Listed here are 9 point defects in crystals that contain gallium together with their distance to the site's neighbours and change in volume per atom. All values were obtained from PBEsol calculations carried out in GPAW 26.7.0.

```
crystal,crystal structure,defect,mean distance to neighbours (Å),change in volume (%)
Ti5Ga3,P6_3/mcm,16.7% Zn,2.7611,-0.3
GaCuS2,I-42d,"Sn-doped, cell of 32 atoms",2.5576,2.3
GaSb,zinc blende,"Te-doped, cell of 32 atoms",2.7503,1.4
Ga2InSb3,P3m1,"Sn-doped, cell of 24 atoms",2.8215,1.1
AlGaSbAs,Pmm2,"Hg-doped, cell of 32 atoms",2.6789,0.8
GaInCu2Se4,I-4,"Ge-doped, cell of 32 atoms",2.5501,0.8
YGa3,Cu3Au type,"La-doped, cell of 32 atoms",3.0395,1.7
AlGa2InAs4,Pm,"Pb-doped, cell of 32 atoms",2.7405,2.8
Hf5Ga3,P6_3/mcm,8.33% Ge,2.9348,-0.3
```

Knowing the distance to the site's neighbours of a crystal in this table gives little indication of its change in volume per atom. Of the crystals listed, La-doped YGa3 has the largest distance to the site's neighbours, at 3.0395 Å, and Ge-doped GaInCu2Se4 has the smallest, at 2.5501 Å.